**Crystals of four elements, computed Young's modulus and elastic constant C13**

Below are Young's modulus and elastic constant C13 of 8 crystals of four elements. The values come from MACE-MPA-0 calculations run in MACE 0.3.16.

```
crystal             Young's modulus (GPa)  C13 (GPa)
MgZn2HgTe4 (P-4m2)                     41         32
Sr2CrMoO8 (I-4m2)                      49         34
LiAgBi2O6 (R3)                         80         57
Hf2Ge3SnO9 (P3m1)                     114         64
La6LuYO12 (R-3)                       116         87
TaAlPb2O6 (P4/mmm)                    242        116
Ba2TaRuO6 (P4/mmm)                    186        116
ScRh6AsP3 (P-6)                       118        145
```

- Elastic constant C13 ranges from 32 GPa for MgZn2HgTe4 to 145 GPa for ScRh6AsP3.
- Crystals with a higher elastic constant C13 mostly have a higher Young's modulus as well.
- The tendency does not hold for ScRh6AsP3 and TaAlPb2O6. Despite a higher elastic constant C13 (145 GPa against 116 GPa), ScRh6AsP3 has a lower Young's modulus, 118 GPa against 242 GPa.